Computed maximum zone-centre phonon frequency without LO shift, bulk modulus and density of crystals that contain oxygen

Below are the maximum zone-centre phonon frequency without LO shift, bulk modulus and density of 11 crystals that contain oxygen. All values come from PET-MAD-S 1.6 calculations run in UPET. Some of these crystals exist only on paper. Calculations of this kind do not tell whether all of them can be made.

```
crystal,"max. phonon at Γ, no LO shift (cm⁻¹)",bulk modulus (GPa),density (g/cm³)
Mg4Sb2O9 (P-3c1),752.70,153.13,5.0
HfWO4 (Pc),688.04,226.03,10.8
Ba2SrSO6 (Fm-3m),756.45,124.62,6.0
TeSO6 (R-3),815.43,159.84,5.6
Li6MoO6 (R-3),780.30,94.11,3.1
ZrSiO4 (F-43m),1051.13,105.25,2.2
V2In4O7 (P-3m1),870.34,41.62,4.9
SiGePb2O8 (C2/m),765.18,197.15,8.0
Ba2TaInO6 (P4/mmm),754.05,144.92,7.7
HfTiRu2O8 (P2/m),769.75,218.13,7.0
MgTiO3 (R-3),693.86,166.96,3.9
```

- Crystals with a higher bulk modulus tend to have a higher density as well, though not without exception.
- Compare MgTiO3 and Ba2SrSO6: the bulk modulus is 166.96 GPa for MgTiO3 and 124.62 GPa for Ba2SrSO6, so MgTiO3 has the higher bulk modulus. Its density is nevertheless lower, at 3.9 g/cm³ against 6.0 g/cm³.
- Likewise, TeSO6 has a higher bulk modulus than Ba2TaInO6 (159.84 GPa and 144.92 GPa), while its density of 5.6 g/cm³ is lower than the 7.7 g/cm³ found for Ba2TaInO6.
- Of the crystals in the table, HfWO4 has the highest bulk modulus, at 226.03 GPa, and V2In4O7 has the lowest bulk modulus, at 41.62 GPa.